The table lists the volume per atom and formation energy of 9 crystals of space group Im-3m, as calculated with PBEsol in GPAW 26.7.0. Mean atomic masses are obtained from the formulas alone and were not calculated.

| crystal | mean atomic mass (u) | volume per atom (Å³) | formation energy (eV/atom) |
|---|---|---|---|
| ZrV3Rh12 | 92.44 | 13.8 | -0.463 |
| RuMo7 | 96.59 | 15.1 | 0.073 |
| NbV3Rh12 | 92.54 | 13.6 | -0.424 |
| LaY3Al4O12 | 35.28 | 10.2 | -3.298 |
| AgTe3 | 122.67 | 27.1 | 0.001 |
| Ti4Al6Co7 | 45.05 | 12.9 | -0.373 |
| FeMo7 | 90.94 | 14.8 | 0.061 |
| Ti3AlCu4 | 53.10 | 13.7 | -0.113 |
| RuW7 | 173.49 | 15.4 | 0.088 |

The mean atomic mass is mostly higher where the volume per atom is larger. This tendency is not followed by FeMo7 and NbV3Rh12. Although FeMo7 has the larger volume per atom (14.8 Å³ against 13.6 Å³), its mean atomic mass is lower (90.94 u against 92.54 u). A mean volume per atom of 12.3 Å³ is found for the 3 crystals that contain aluminium, compared with 16.6 Å³ for the remainder.